# Results for crystals that contain gallium, density, mean nearest-neighbour distance and formation energy

For 9 crystals that contain gallium, I calculated density, mean nearest-neighbour distance and formation energy with SevenNet-0 in SevenNet 0.13.0, and the table collects them. The column for mean atomic mass doesn't depend on the calculations at all, only on the formula.

| crystal | structure | mean atomic mass (u) | density (g/cm³) | mean nearest-neighbour distance (Å) | formation energy (eV/atom) |
|---|---|---|---|---|---|
| V2MnGa2Ni3 | Pn-3m | 59.04 | 8.13 | 2.5026 | -0.29 |
| Ga5As3P2 | R3m | 63.53 | 4.69 | 2.4185 | -0.38 |
| AlGaInP3 | P3m1 | 50.74 | 3.73 | 2.4142 | -0.41 |
| MgScGaC2 | P-4m2 | 32.60 | 3.64 | 2.2909 | 0.37 |
| Zn2Ga2CdO6 | R3m | 43.51 | 5.91 | 1.9974 | -1.52 |
| Lu2AlGaO6 | Cm | 54.26 | 7.47 | 1.9348 | -2.95 |
| ScAlGa2O6 | P1 | 30.74 | 4.57 | 1.8711 | -2.55 |
| Al2GaF9 | P-3m1 | 24.56 | 3.22 | 1.8301 | -3.19 |
| Al2Ga2SiO8 | Cm | 26.88 | 4.32 | 1.8101 | -2.49 |

V2MnGa2Ni3 has the highest density here (8.13 g/cm³), and Al2GaF9 the lowest (3.22 g/cm³). In general, a higher density comes with a higher mean atomic mass in this table.

An exception shows up with Lu2AlGaO6, whose density of 7.47 g/cm³ is higher than that of Ga5As3P2 (4.69 g/cm³). Its mean atomic mass, 54.26 u, is nonetheless lower than the 63.53 u of Ga5As3P2. It may look odd that Ga5As3P2 is less dense than Lu2AlGaO6 when its atoms are heavier. The explanation is the room they take up, 22.505 Å³ per atom against 12.063 Å³, and density is the mass divided by exactly that volume.